Crystals that contain oxygen: volume per atom, density, formation energy and band gap

We begin with a table of 20 crystals that contain oxygen and their volume per atom, density, formation energy and band gap. The values come from calculations with PBEsol, carried out in GPAW.

| crystal | structure | volume per atom (Å³) | density (g/cm³) | formation energy (eV/atom) | band gap (eV) |
|---|---|---|---|---|---|
| CO2 | Ima2 | 9.19 | 2.65 | −0.9668 | 7.06 |
| BaCu2O2 | I4/mmm | 13.39 | 7.35 | −1.0000 | 0.00 |
| SrPt3O6 | Cmmm | 12.24 | 10.43 | −1.0750 | 0.00 |
| BaCu2O2 | I4_1/amd | 16.23 | 6.07 | −1.3267 | 1.25 |
| AgMoO3 | cubic perovskite | 11.62 | 7.20 | −1.3635 | 0.00 |
| ZnSO4 | F-43m | 19.77 | 2.26 | −1.4105 | 4.49 |
| GeSnO4 | P-4m2 | 10.59 | 6.67 | −1.4894 | 0.74 |
| ZnIn2GeO6 | P-6m2 | 11.95 | 6.44 | −1.4925 | 0.00 |
| TiRuPb2O6 | P4/mmm | 12.02 | 9.11 | −1.6788 | 0.00 |
| Sr2FePbO6 | I4/m | 12.89 | 6.88 | −1.8686 | 0.00 |
| BaCoO3 | P6_3/mmc | 12.89 | 6.29 | −1.8873 | 0.00 |
| BaTeO3 | P2_1/m | 18.26 | 5.69 | −2.0058 | 2.62 |
| HfTiPb2O6 | Imm2 | 13.23 | 9.25 | −2.4526 | 2.30 |
| Y4P2O3 | P-6m2 | 17.72 | 4.85 | −2.4919 | 0.00 |
| Mg4TiSnO8 | P2/m | 10.67 | 4.35 | −2.5958 | 2.81 |
| KYSi2O6 | I-42m | 9.40 | 4.95 | −2.6923 | 3.67 |
| BaTi2SnO6 | P4/mmm | 12.27 | 6.06 | −2.7187 | 0.94 |
| YGaO3 | P6_3/mmc | 12.42 | 5.52 | −2.7956 | 2.40 |
| HfTiSi2O8 | I-4m2 | 10.34 | 5.49 | −3.0043 | 2.66 |
| LaScO3 | cubic perovskite | 13.04 | 5.90 | −3.4149 | 2.76 |

Crystals with a higher density tend to have a smaller band gap. We should not read too much into this tendency. For HfTiPb2O6 the density is 9.25 g/cm³ and for Y4P2O3 it is 4.85 g/cm³, so HfTiPb2O6 has the higher density. Its band gap, however, is larger, at 2.30 eV against 0.00 eV.